Calculated ionisation energy, electron affinity and band gap of films that contain oxygen

Calculated values of ionisation energy, electron affinity and band gap are reported here for 12 films that contain oxygen. All calculations used r2SCAN as implemented in GPAW. All structures were first relaxed with PBE and then used as input.

```
crystal          crystal structure                    film  ionisation energy (eV)  electron affinity (eV)  band gap (eV)
Li2O(111)             antifluorite                  10.7 Å                     4.1                     0.7            3.4
Al2GaBiO6(0001)                  –  9 Å, Bi at the surface                     4.8                     0.7            4.1
HfO2(100)                 P4_2/nmc                   9.0 Å                     5.3                     1.7            3.6
Tl6TeO6(0001)                  R-3                   3.7 Å                     5.5                     1.8            3.8
HfCdO3(001)                   C2/m                   7.1 Å                     6.4                     3.2            3.2
Y2O3(0001)                   P-3m1                  11.8 Å                     6.6                     1.9            4.7
AlGaO3(0001)                     –  9 Å, Ga at the surface                     6.9                     2.7            4.2
BeO(100)                  P4_2/mnm                   4.6 Å                     7.2                     1.1            6.1
TiO2(001)                 P4_2/mnm                   5.9 Å                     7.2                     4.1            3.1
Ga2O3(0001)                   R-3c                   9.1 Å                     7.2                     4.0            3.3
ScPO4(110)                I4_1/amd                   4.7 Å                     8.2                     3.7            4.5
GeO2(100)                   rutile                   4.5 Å                     9.0                     6.1            3.0
```

Electron affinity and ionisation energy tend to move together here. Crystals with a larger electron affinity mostly show a higher ionisation energy. Compared with BeO(100), HfCdO3(001) has a larger electron affinity (3.2 eV against 1.1 eV) but a lower ionisation energy (6.4 eV against 7.2 eV), contrary to the tendency.